The table lists the mean nearest-neighbour distance and density of 14 crystals that contain niobium, calculated with PBEsol in VASP 6.6.1. The mean atomic mass is not a result of the calculations but follows directly from the formula.

<table>
<tr><th>crystal</th><th>mean atomic mass (u)</th><th>mean nearest-neighbour distance (Å)</th><th>density (g/cm³)</th></tr>
<tr><td>NbPt6Mo (P-6m2)</td><td>169.9</td><td>2.718</td><td>18.58</td></tr>
<tr><td>Nb3Au4 (I4/mmm)</td><td>152.4</td><td>2.822</td><td>14.76</td></tr>
<tr><td>NbW2Mo2 (Fmm2)</td><td>130.5</td><td>2.716</td><td>13.66</td></tr>
<tr><td>Nb3Pb (Cu3Au type)</td><td>121.5</td><td>2.976</td><td>10.82</td></tr>
<tr><td>Hf3Nb5N8 (Pmm2)</td><td>69.5</td><td>2.198</td><td>10.74</td></tr>
<tr><td>TaNb7N8 (Pmm2)</td><td>59.0</td><td>2.190</td><td>9.39</td></tr>
<tr><td>NbCrRu4N6 (P-3m1)</td><td>52.8</td><td>2.082</td><td>9.23</td></tr>
<tr><td>HfTa2NbO8 (Pmmm)</td><td>63.4</td><td>2.028</td><td>8.85</td></tr>
<tr><td>Nb6CN2 (P-31c)</td><td>66.4</td><td>2.152</td><td>8.27</td></tr>
<tr><td>Zr2Nb3C2N3 (R3m)</td><td>52.7</td><td>2.224</td><td>7.78</td></tr>
<tr><td>NbV2WO8 (Cmm2)</td><td>42.2</td><td>1.937</td><td>6.64</td></tr>
<tr><td>ZrNb3Si4 (Pm)</td><td>60.3</td><td>2.518</td><td>6.40</td></tr>
<tr><td>K6NbPSe8 (R3)</td><td>61.9</td><td>2.666</td><td>3.35</td></tr>
<tr><td>Rb2NbCl6 (Fm-3m)</td><td>52.9</td><td>2.647</td><td>3.23</td></tr>
</table>

As a tendency, the mean atomic mass is higher in those crystals whose density is higher. NbCrRu4N6 and K6NbPSe8 depart from this pattern. The density is higher for NbCrRu4N6 (9.23 g/cm³) than for K6NbPSe8 (3.35 g/cm³), yet the mean atomic mass of NbCrRu4N6, at 52.8 u, is lower than the 61.9 u found for K6NbPSe8.

That K6NbPSe8 is less dense than NbCrRu4N6 although its atoms are heavier is explained by the space they occupy. Each atom of K6NbPSe8 takes 30.717 Å³, each atom of NbCrRu4N6 only 9.494 Å³. Nb3Pb and Hf3Nb5N8 have nearly the same density, 10.82 g/cm³ and 10.74 g/cm³, but clearly different mean atomic mass: 121.5 u against 69.5 u.